This table gives calculated values of the band gap, electron affinity and ionisation energy for 9 films that contain sulfur, with every calculation done in GPAW 26.7.0 at the PBE level. These calculations start from crystal structures which had been relaxed with r2SCAN beforehand.

| crystal | crystal structure | film | band gap (eV) | electron affinity (eV) | ionisation energy (eV) |
|---|---|---|---|---|---|
| K2S(111) | antifluorite | 8.5 Å | 1.88 | 1.195 | 3.071 |
| BaS(11-20) | NiAs type | 4.4 Å | 2.38 | 2.234 | 4.617 |
| Zn2BeSeS2(010) | Imm2 | 11.1 Å | 2.67 | 3.160 | 5.828 |
| MgPbS2(010) | Pmmn | 14.2 Å | 1.39 | 3.279 | 4.671 |
| GeSnSeS(11-20) | R3m | 4.0 Å | 1.15 | 3.487 | 4.638 |
| CdHgTeS(11-20) | P3m1 | 8.7 Å | 1.18 | 4.346 | 5.524 |
| CuInS2(110) | I-42d | 9.7 Å | 0.67 | 4.418 | 5.087 |
| CdHgS2(100) | Pca2_1 | 10.8 Å | 1.16 | 4.628 | 5.785 |
| SnSeS(110) | Imma | 10.6 Å | 0.62 | 5.178 | 5.798 |

Of all the crystals in the table, Zn2BeSeS2(010) has the largest band gap at 2.67 eV, while SnSeS(110) has the smallest band gap at 0.62 eV. There is a tendency in the table for a larger electron affinity to go together with a smaller band gap, even if not every crystal fits it. One exception can be seen when comparing Zn2BeSeS2(010) with K2S(111). Although Zn2BeSeS2(010) has the larger electron affinity (3.160 eV against 1.195 eV), its band gap of 2.67 eV is larger than that of K2S(111), which is 1.88 eV.